**Electron affinity and ionisation energy computed for sheets that contain iodine**

The data set contains 8 sheets that contain iodine. For each, the electron affinity and ionisation energy were calculated with r2SCAN+D3(BJ), using the unnamed code.

```
crystal,form,electron affinity (eV),ionisation energy (eV)
MgI2,2 layers,2.466,6.72
LaYI2O2,single layer,2.557,6.68
ZnI2,2 layers,3.141,6.26
BiSbS2I2,2 layers,3.935,5.90
Ga2SnI6,4 layers,3.572,5.83
ThTe2I2,single layer,3.959,5.73
HfTe2I2,single layer,4.102,5.50
NbI2O,2 layers,4.359,5.50
```

As a tendency, the electron affinity is smaller for crystals whose ionisation energy is higher. BiSbS2I2 and Ga2SnI6 run against the tendency: with an ionisation energy of 5.90 eV against 5.83 eV, BiSbS2I2 has the higher ionisation energy, whereas its electron affinity, 3.935 eV against 3.572 eV, is larger.